The table lists elastic constant C13 and bulk modulus for 15 crystals of space group R-3m that contain sulfur. All values were calculated with PET-MAD-S 1.6 in UPET 0.3.1.

```
crystal      C13 (GPa)  bulk modulus (GPa)
LuAgS2              66                  85
YAgS2               59                  83
NbGaS4              56                  82
Cd5TeS4             53                  74
CdPb3S4             48                  61
Ge2SeS              43                  57
Sn2Pb3Se3S2         40                  51
Pb5Te2S3            39                  48
SrMgS2              38                  63
Al2CS               35                 142
LiSbS2              26                  45
KYS2                25                  46
PtSn3S8             24                  47
LiYS2               22                  50
PtPb3S8             22                  38
```

The table shows a tendency: a higher elastic constant C13 goes mostly with a higher bulk modulus. Against the trend, CdPb3S4 has a higher elastic constant C13 than Al2CS, 48 GPa against 35 GPa, and a bulk modulus that is lower, 61 GPa against 142 GPa.